Films with (100) faces and their density of states near the Fermi level and work function

The following table holds calculated density of states near the Fermi level and work function for 13 films with (100) faces. SIESTA was used with PBE for all of them. The atomic positions and cells had already been relaxed with PBEsol.

<table>
<tr><th>crystal</th><th>crystal structure</th><th>film</th><th>DOS within 0.2 eV of the Fermi level (states/eV per atom)</th><th>work function (eV)</th></tr>
<tr><td>SrAl4(100)</td><td>I4/mmm</td><td>6.6 Å</td><td>0.5</td><td>3.460</td></tr>
<tr><td>ZrAl3(100)</td><td>I4/mmm</td><td>4.0 Å</td><td>0.7</td><td>3.616</td></tr>
<tr><td>NbVN2(100)</td><td>Imm2</td><td>7.1 Å</td><td>0.7</td><td>3.683</td></tr>
<tr><td>In4CuAg(100)</td><td>I422</td><td>13.5 Å</td><td>0.4</td><td>3.772</td></tr>
<tr><td>Ti2W3(100)</td><td>C2/m</td><td>6.4 Å</td><td>1.2</td><td>3.956</td></tr>
<tr><td>TaVO4(100)</td><td>Cmmm</td><td>13.1 Å</td><td>0.4</td><td>4.229</td></tr>
<tr><td>NbSiAs(100)</td><td>P4/nmm</td><td>8.7 Å</td><td>0.5</td><td>4.352</td></tr>
<tr><td>CaRuO3(100)</td><td>Pnma</td><td>8.3 Å</td><td>0.5</td><td>4.361</td></tr>
<tr><td>Ni2Cu5(100)</td><td>C2/m</td><td>12.3 Å</td><td>0.6</td><td>4.367</td></tr>
<tr><td>Pd2SiGe(100)</td><td>Pmn2_1</td><td>5.1 Å</td><td>0.4</td><td>4.414</td></tr>
<tr><td>NiPtSi2(100)</td><td>Pmn2_1</td><td>5.2 Å</td><td>0.4</td><td>4.517</td></tr>
<tr><td>AgPd3(100)</td><td>I4/mmm</td><td>3.9 Å</td><td>1.4</td><td>4.708</td></tr>
<tr><td>NiPtSiGe(100)</td><td>Pmn2_1</td><td>3.5 Å</td><td>0.7</td><td>4.760</td></tr>
</table>

For these crystals, knowing the work function does not help to guess the density of states near the Fermi level. The largest work function in the table belongs to NiPtSiGe(100), at 4.760 eV. The smallest belongs to SrAl4(100), at 3.460 eV.